The table below gives the elastic constant C12, elastic constant C13 and formation energy of 6 crystals that contain fluorine, which I calculated with PBE+D3(BJ) in SIESTA. Whether all of these crystals can be made is not something these calculations show. Some of them exist only on paper.

```json
[
  {"crystal": "CaPbF4 (R-3m)", "C12 (GPa)": 54.58, "C13 (GPa)": 57, "formation energy (eV/atom)": -3.265},
  {"crystal": "Li2SnF6 (P-31m)", "C12 (GPa)": 30.59, "C13 (GPa)": 46, "formation energy (eV/atom)": -2.970},
  {"crystal": "BaLiTeF (P4/nmm)", "C12 (GPa)": 22.23, "C13 (GPa)": 32, "formation energy (eV/atom)": -2.492},
  {"crystal": "Cs2CdF4 (I4/mmm)", "C12 (GPa)": 19.72, "C13 (GPa)": 24, "formation energy (eV/atom)": -2.763},
  {"crystal": "Cs2CdCl2F2 (I4/mmm)", "C12 (GPa)": 5.92, "C13 (GPa)": 21, "formation energy (eV/atom)": -2.270},
  {"crystal": "K2MgH2F2 (I4/mmm)", "C12 (GPa)": 17.92, "C13 (GPa)": 17, "formation energy (eV/atom)": -1.842}
]
```

At the top end of formation energy is K2MgH2F2 with -1.842 eV/atom. At the bottom end is CaPbF4 with -3.265 eV/atom. As a rule, a higher formation energy goes with a lower elastic constant C13 here, with some exceptions. The tendency does not hold for BaLiTeF and Cs2CdF4. Although BaLiTeF has the higher formation energy, -2.492 eV/atom compared with -2.763 eV/atom, its elastic constant C13 of 32 GPa is higher than the 24 GPa of Cs2CdF4.